Table of band gap, mean nearest-neighbour distance and effective electron mass for crystals of three elements

Below are 9 crystals of three elements. Their band gap, mean nearest-neighbour distance and effective electron mass were computed at the revPBE+D3(BJ) level with CP2K 2026.2. One column is not a calculated result. The mean atomic mass follows from the formula of each crystal.

```
crystal  structure  band gap (eV)  mean nearest-neighbour distance (Å)  mean atomic mass (u)  electron mass (mₑ)
Si2N2O      Cmc2_1            5.5                                1.667                 20.04                0.47
Ge2N2O      Cmc2_1            2.8                                1.802                 37.85                0.34
CaSeO4       F-43m            2.8                                1.912                 30.51                0.42
GaB3P4       P-43m            0.4                                2.023                 28.26                0.22
LiGaS2         R3m            0.9                                2.238                 35.20                0.21
Al3AsP2       P3m1            1.4                                2.354                 36.30                0.32
SrPbO2        Pma2            1.1                                2.391                 81.70                0.22
ZnCdTe2        R3m            0.8                                2.676                108.25                0.08
TlAsI4        Cmmm            0.4                                2.948                131.15                0.24
```

Compare any two crystals in the table. In most cases, the one with the larger effective electron mass also has the larger band gap. An exception to the trend: TlAsI4 has a larger effective electron mass than LiGaS2 (0.24 mₑ against 0.21 mₑ), but a smaller band gap (0.4 eV against 0.9 eV).